## Calculated band gap, shear modulus and density for crystals that contain zirconium

Here are 10 crystals that contain zirconium with their band gap, shear modulus and density. The values were calculated with WC, using SIESTA. The mean atomic mass is not a result of the calculations. It follows directly from the formula.

```
crystal                    mean atomic mass (u)  band gap (eV)  shear modulus (GPa)  density (g/cm³)
Li2ZrF6 (P-31m)                              24            6.7                   39             3.62
MgZr (CsCl type)                             58            0.0                   32             4.51
ZrC (zinc blende)                            52            0.4                   37             5.30
BaZrO3 (cubic perovskite)                    55            3.1                  101             6.24
ZrN (WC type)                                53            0.0                  127             7.17
Ba2ZrPbO6 (P4/mmm)                           67            1.1                   83             7.25
ZrZnCu2 (Heusler)                            71            0.0                   65             8.29
ZrRuTe (half-Heusler)                       107            1.0                   65             8.53
ZrTaC2 (P4/mmm)                              74            0.0                  211            10.41
ZrHfN2 (P4/mmm)                              74            0.0                  165            10.58
```

Of the crystals in the table, ZrTaC2 has the highest shear modulus (211 GPa) and MgZr the lowest shear modulus (32 GPa). The density and the shear modulus mostly move together in this table, with a higher density usually meaning a higher shear modulus. The tendency does not hold for ZrRuTe and ZrN. Although ZrRuTe has a higher density (8.53 g/cm³ against 7.17 g/cm³), its shear modulus (65 GPa) is lower than that of ZrN (127 GPa). A further case is ZrZnCu2 compared with BaZrO3. Its density is higher, 8.29 g/cm³ rather than 6.24 g/cm³, while its shear modulus is lower, 65 GPa rather than 101 GPa.